## A table of films with (111) faces with their work function, density of states near the Fermi level and surface energy

Each row is one of 13 films with (111) faces. The work function, density of states near the Fermi level and surface energy come from calculations with PBEsol. The program was Quantum ESPRESSO 7.5.

```
crystal	crystal structure	film	work function (eV)	DOS within 0.2 eV of the Fermi level (states/eV per atom)	surface energy (J/m²)
NiSi2(111)	fluorite	18.7 Å	4.6	0.3	1.23
Mo(111)	bcc	5.4 Å	4.1	1.3	3.42
Li3As(111)	Cu3Au type	9.1 Å	3.8	0.4	0.53
AlPt3(111)	Cu3Au type	8.9 Å	5.3	0.9	1.98
LiCd(111)	Fd-3m	7.6 Å	4.1	0.4	1.21
MgZr3(111)	Cu3Au type	7.7 Å	4.1	1.6	1.68
Mg3Sc(111)	Cu3Au type	5.2 Å	3.8	1.3	0.91
Ir(111)	fcc	6.6 Å	5.5	1.3	2.74
Pd(111)	fcc	20.1 Å	5.4	2.2	1.69
Cu(111)	fcc	8.3 Å	4.9	0.3	1.64
Rh2P(111)	antifluorite	12.7 Å	4.7	0.5	1.88
Al2Pt(111)	antifluorite	17.0 Å	4.2	0.4	1.31
In(111)	bcc	10.7 Å	3.8	0.5	0.48
```

The surface energy ranges from 0.48 J/m² for In(111) to 3.42 J/m² for Mo(111). Crystals with a higher surface energy tend to have a larger work function as well. The rule is not strict. Compare Mo(111) and Cu(111). Mo(111) has the higher surface energy, 3.42 J/m² against 1.64 J/m². But its work function, 4.1 eV, is smaller than the 4.9 eV of Cu(111). The same happens with MgZr3(111) and NiSi2(111). Of the two, MgZr3(111) has the higher surface energy: 1.68 J/m² as against 1.23 J/m². But the work function of MgZr3(111) is smaller than that of NiSi2(111), at 4.1 eV as against 4.6 eV. MgZr3(111) and Pd(111) have almost the same surface energy: 1.68 J/m² and 1.69 J/m². Their work function differs clearly, 4.1 eV against 5.4 eV.